**Calculated mean nearest-neighbour distance and Young's modulus for crystals of three elements**

Here are calculated values for 10 crystals of three elements, covering mean nearest-neighbour distance and Young's modulus, obtained with PBEsol using the unnamed plane-wave code.

| crystal | mean nearest-neighbour distance (Å) | Young's modulus (GPa) |
|---|---|---|
| GeSn2N4 (I-42d) | 1.9260 | 95.58 |
| LuGaO3 (R-3) | 2.0018 | 178.41 |
| HfV3N4 (Pm-3m) | 2.1061 | 452.84 |
| ZrTaN2 (Pmma) | 2.2243 | 430.81 |
| AgSi2P3 (Cm) | 2.2606 | 108.13 |
| In4SbP3 (Cm) | 2.5726 | 72.66 |
| TiAl6W (P4/mmm) | 2.6814 | 234.19 |
| Ta5CoMo4 (P4/mmm) | 2.7331 | 222.84 |
| In3Ru2Pb (Pmna) | 2.7507 | 137.45 |
| Pb7Te2S5 (C2/m) | 2.9664 | 74.56 |

Looking at the mean nearest-neighbour distance, the extremes are Pb7Te2S5 at 2.9664 Å and GeSn2N4 at 1.9260 Å. There is no obvious connection between the mean nearest-neighbour distance and the Young's modulus across these crystals.